## Results for point defects in crystals that contain sulfur: defect formation energy and density of states near the Fermi level

We calculate defect formation energy and density of states near the Fermi level for 11 point defects in crystals that contain sulfur with rVV10, using the unnamed plane-wave code, and list them below.

| crystal | crystal structure | defect | defect formation energy (eV) | DOS within 0.4 eV of the Fermi level (states/eV per atom) |
|---|---|---|---|---|
| TaWMo2S8 | Pmm2 | Ta-on-Mo antisite (site 1 of 2), cell of 24 atoms | −0.421 | 0.32 |
| TaSn2Se4S2 | P3m1 | Se-on-S antisite (next to 3 Sn), cell of 36 atoms | 0.316 | 0.31 |
| WSnTeSeS2 | P3m1 | Te-on-Sn antisite, cell of 24 atoms | 0.728 | 0.20 |
| Pt5Se8S2 | Cm | Pt-on-Se antisite (site 8 of 8), cell of 30 atoms | 0.991 | 0.20 |
| TaS2 | R3m | B interstitial, cell of 25 atoms | 1.110 | 0.43 |
| TaSn4S10 | P-3m1 | S vacancy (site 3 of 5), cell of 44 atoms | 2.070 | 0.27 |
| TiNb2PtS8 | P3m1 | Pt-on-S antisite (site 2 of 8), cell of 36 atoms | 2.103 | 0.43 |
| Hf3TaSe6S2 | P2/m | Se vacancy (next to 1 Hf and 2 Ta), cell of 35 atoms | 2.354 | 0.28 |
| Hf2TeSeS2 | P3m1 | Te interstitial, cell of 25 atoms | 2.865 | 0.19 |
| TaPt3Se4S4 | P3m1 | Pt vacancy (site 1 of 3), cell of 35 atoms | 3.301 | 0.48 |
| Hf2TaSnS8 | P3m1 | S vacancy (site 7 of 8), cell of 47 atoms | 4.214 | 0.32 |

The table shows no consistent connection between density of states near the Fermi level and defect formation energy. The mean defect formation energy is 3.144 eV for the 3 crystals that contain hafnium and 1.275 eV for all others. Of all entries, the S vacancy in Hf2TaSnS8 has the highest defect formation energy, 4.214 eV, and the Ta-on-Mo antisite in TaWMo2S8 the lowest, −0.421 eV.

All defects here carry no charge, and their energies assume exchange of atoms with the pure elements.